The following table holds results for 12 crystals of space group P3m1, namely their density and mean nearest-neighbour distance. These were computed with SevenNet-0 in SevenNet. Unlike the other columns, the mean atomic mass needs no calculation, since it is fixed by the formula alone.

| crystal | density (g/cm³) | mean atomic mass (u) | mean nearest-neighbour distance (Å) |
|---|---|---|---|
| Cd2Hg2SeS3 | 6.0 | 100.1 | 2.6007 |
| Ga3InP4 | 4.2 | 56.0 | 2.4028 |
| NbMoSiC | 7.0 | 57.2 | 2.3117 |
| TaNb2Co8Mo | 10.3 | 77.8 | 2.4851 |
| Zn2CuO3 | 5.5 | 40.4 | 1.9865 |
| Al2GaBBi4 | 6.7 | 121.3 | 2.6437 |
| Cd2SnTeSe2 | 6.6 | 104.8 | 2.9308 |
| Sc5BN6 | 3.3 | 26.6 | 1.9765 |
| ZnCoSO | 4.7 | 43.1 | 2.0431 |
| Al3InN4 | 4.4 | 31.5 | 1.9248 |
| GaIn5N6 | 6.6 | 60.7 | 2.1246 |
| MgGeN2 | 4.2 | 31.2 | 1.8931 |

Of the crystals in the table, Cd2SnTeSe2 has the largest mean nearest-neighbour distance, at 2.9308 Å, and MgGeN2 has the smallest, at 1.8931 Å. In this table, a higher mean atomic mass mostly goes along with a larger mean nearest-neighbour distance. This does not hold for GaIn5N6 and Ga3InP4. Although GaIn5N6 has the higher mean atomic mass of the two (60.7 u against 56.0 u), its mean nearest-neighbour distance is smaller, at 2.1246 Å against 2.4028 Å.